**Mean nearest-neighbour distance, band gap and effective hole mass of crystals that contain lanthanum**

The following table collects mean nearest-neighbour distance, band gap and effective hole mass for 8 crystals that contain lanthanum. These are calculated values, obtained with r2SCAN using VASP 6.6.1. We should keep in mind that the mean atomic mass is taken from the formula. It is not a calculated result.

| crystal | mean nearest-neighbour distance (Å) | mean atomic mass (u) | band gap (eV) | hole mass (mₑ) |
|---|---|---|---|---|
| LaYSc2O6 (Cm) | 2.1109 | 41 | 3.73 | 2.263 |
| Na2LaYO4 (C2/m) | 2.3527 | 42 | 4.64 | 1.525 |
| La2Ag2Si3O10 (I4/mmm) | 1.9102 | 43 | 1.35 | 1.965 |
| La2MgTiO6 (R-3) | 2.0556 | 45 | 3.71 | 1.111 |
| LaScZnO4 (I4mm) | 1.9797 | 45 | 0.78 | 0.718 |
| La2CdNiO6 (R-3) | 2.0221 | 54 | 1.50 | 1.796 |
| NaLaHf2O6 (I-42m) | 2.1586 | 61 | 4.55 | 1.197 |
| LaLuO3 (R-3c) | 2.2261 | 72 | 4.41 | 0.971 |

Of all the crystals listed, Na2LaYO4 has the largest band gap, at 4.64 eV. The smallest band gap belongs to LaScZnO4, at 0.78 eV. Crystals with a larger mean nearest-neighbour distance tend to have a larger band gap as well. An exception is LaScZnO4. Its mean nearest-neighbour distance (1.9797 Å) is larger than that of La2Ag2Si3O10 (1.9102 Å), while its band gap (0.78 eV) is smaller than that of La2Ag2Si3O10 (1.35 eV).